Using MACE with MACE-MPA-0, we computed the Young's modulus, Debye temperature and minimum optical phonon frequency of 14 crystals of three elements. The table summarizes the results.

```
crystal,structure,Young's modulus (GPa),elastic Debye temperature (K),min. optical phonon at Γ (cm⁻¹)
AgAuBi2,Immm,31.88,113.3,38.9
Mg4TeS3,P3m1,41.35,275.9,38.9
In5Sb2P3,Cm,56.35,220.7,43.9
Ge3Sn2C,P3m1,61.03,236.2,41.9
AlInS3,R3c,83.91,347.3,79.7
Al5As4P,R3m,96.42,386.3,54.2
MnZn5O6,Cm,97.66,376.3,85.6
LuZrHf2,P-6m2,104.60,224.1,44.7
AgAu3Pd4,C2/m,115.28,228.1,57.7
Fe2CoPt,Pmmm,185.62,346.1,115.5
TiMoN2,P4/mmm,218.39,518.9,-162.5
WSnO4,P4/mmm,247.55,473.5,-112.1
SrTiO3,cubic perovskite,268.98,668.4,-123.3
RuMo2N3,Cmc2_1,360.80,591.8,59.5
```

For these crystals, knowing the minimum optical phonon frequency says little about the Debye temperature. Mean minimum optical phonon frequency: -49.9 cm⁻¹ for the 3 crystals that contain oxygen, 37.5 cm⁻¹ for the others. In this set, the minimum optical phonon frequency is highest for Fe2CoPt (115.5 cm⁻¹) and lowest for TiMoN2 (-162.5 cm⁻¹).

For the phonon table, negative values indicate imaginary frequencies, which tell us the structure is not stable in this arrangement.